# Calculated elastic constant C44, elastic constant C33 and Young's modulus for crystals that contain molybdenum

Calculations with PBEsol in the unnamed code were carried out for 9 crystals that contain molybdenum, and the resulting elastic constant C44, elastic constant C33 and Young's modulus are collected in the table.

| crystal | structure | C44 (GPa) | C33 (GPa) | Young's modulus (GPa) |
|---|---|---|---|---|
| CrMo3C2N2 | P-6m2 | 255.7 | 866 | 615.6 |
| HfMoSi4 | P4/mmm | 181.8 | 355 | 321.1 |
| TiRuMo2N4 | P3m1 | 149.6 | 571 | 419.8 |
| TaMoN2 | P-6 | 135.0 | 658 | 334.8 |
| TaWMoC2 | R3m | 130.2 | 486 | 372.2 |
| Ta3MoC2 | P3m1 | 128.6 | 512 | 374.0 |
| MoSnO4 | I4_1md | 95.6 | 431 | 237.9 |
| HfMoSi | P3m1 | 80.1 | 246 | 122.1 |
| TiAlMo2 | P4/mmm | 62.9 | 338 | 200.2 |

The highest Young's modulus in the table is found for CrMo3C2N2 (615.6 GPa), and the lowest Young's modulus for HfMoSi (122.1 GPa). On the whole, Young's modulus increases along with elastic constant C33: where the elastic constant C33 is higher, the Young's modulus is usually higher too. Exceptions exist, such as TaMoN2 compared with Ta3MoC2. The elastic constant C33 of TaMoN2 (658 GPa) is higher than that of Ta3MoC2 (512 GPa), but its Young's modulus (334.8 GPa) is lower than 374.0 GPa. The 3 crystals that contain nitrogen have a mean Young's modulus of 456.7 GPa. For the remaining crystals it is 271.2 GPa.